Calculated Poisson's ratio, elastic constant C13 and Fermi velocity for crystals that contain cadmium

Below are Poisson's ratio, elastic constant C13 and Fermi velocity of 6 crystals that contain cadmium. None of the values is measured. They were computed in SIESTA 5.4.2 with LDA. Mean atomic mass comes from the chemical formula, not from the calculations.

```
crystal  structure  Poisson's ratio  mean atomic mass (u)  C13 (GPa)  mean Fermi velocity (×10⁵ m/s)
HgCdTe2     P4/mmm             0.33                142.05       33.2                             6.6
CdCoO2       P-4m2             0.46                 50.84      130.1                             1.6
HgCdSe2     P4/mmm             0.32                117.74       46.2                             5.8
CdGeSe        P3m1             0.31                 88.00       51.5                             7.2
CdCuO2       P-4m2             0.39                 51.99       90.8                             5.0
CdHgS2      P4/mmm             0.33                 94.28       58.9                             5.2
```

The highest Poisson's ratio belongs to CdCoO2, at 0.46. The lowest belongs to CdGeSe, at 0.31. Sorting by Poisson's ratio roughly reverses the order by Fermi velocity. The crystals with a higher Poisson's ratio mostly show a lower Fermi velocity.

Not every pair fits. For HgCdTe2, the Poisson's ratio is 0.33, higher than the 0.32 of HgCdSe2. Its Fermi velocity of 6.6 ×10⁵ m/s is higher than the 5.8 ×10⁵ m/s of HgCdSe2. A mean Poisson's ratio of 0.33 holds for the 3 crystals that contain mercury. The remaining ones average 0.39.